Calculated density, lattice parameter c and Debye temperature of crystals of space group C2/m

Below are 6 crystals of space group C2/m with their density, lattice parameter c and Debye temperature. The values come from LDA calculations run in GPAW. The mean atomic mass is given for reference. It is derived from the formula, not computed.

```
crystal     mean atomic mass (u)  density (g/cm³)  c (Å)  elastic Debye temperature (K)
Ba3SrLi4P4                  54.3              3.9   7.64                         342.54
BaSr3Li4P4                  46.0              3.5   7.52                         389.54
Na2LiY3S6                   42.7              3.5   6.69                         381.95
AlInCu2O4                   41.6              6.0   5.36                         453.96
Li2HF                        8.5              1.8   4.85                         876.12
Li6H5F                       5.5              1.2   4.84                        1043.64
```

There is a broad trend in the table. A higher Debye temperature tends to go with a smaller lattice parameter c, though not in every case. Compare BaSr3Li4P4 with Na2LiY3S6. With 389.54 K against 381.95 K, BaSr3Li4P4 has the higher Debye temperature. Its lattice parameter c, however, is larger, at 7.52 Å against 6.69 Å. At one end of the Debye temperature column stands Li6H5F with 1043.64 K. At the other end stands Ba3SrLi4P4 with 342.54 K.